Below are 9 films that contain tantalum with their electron affinity and surface energy. All values were calculated in GPAW at the PBEsol level.

\begin{tabular}{lrrrr}
\hline
crystal & crystal structure & film & electron affinity (eV) & surface energy (J/m²) \\
\hline
ScTaO4(001) & C2/m & 6.5 Å & 2.80 & 0.7 \\
TaAlO4(001) & C2/m & 12.3 Å & 3.08 & 0.9 \\
YTaO4(010) & P2/c & 16.3 Å & 3.57 & 0.7 \\
Ta2O5(110) & C2/c & 9.1 Å & 3.63 & 1.1 \\
LiTa2AgTe6(010) & C2/m & 5.5 Å & 4.78 & 0.8 \\
TaSiC2(10-10) & P6\_3mc & 5.5 Å & 4.99 & 1.9 \\
TaNO(001) & P2\_1/c & 5.1 Å & 5.01 & 1.7 \\
TaPO5(100) & P4/nmm & 6.5 Å & 5.10 & 1.2 \\
TaFeO4(001) & P2\_1/c & 5.1 Å & 5.72 & 1.1 \\
\hline
\end{tabular}

On the whole, crystals with a higher surface energy also have a larger electron affinity, though not without exception. Compare TaSiC2(10-10) with TaFeO4(001): TaSiC2(10-10) has the higher surface energy (1.9 J/m² against 1.1 J/m²) but the smaller electron affinity (4.99 eV against 5.72 eV).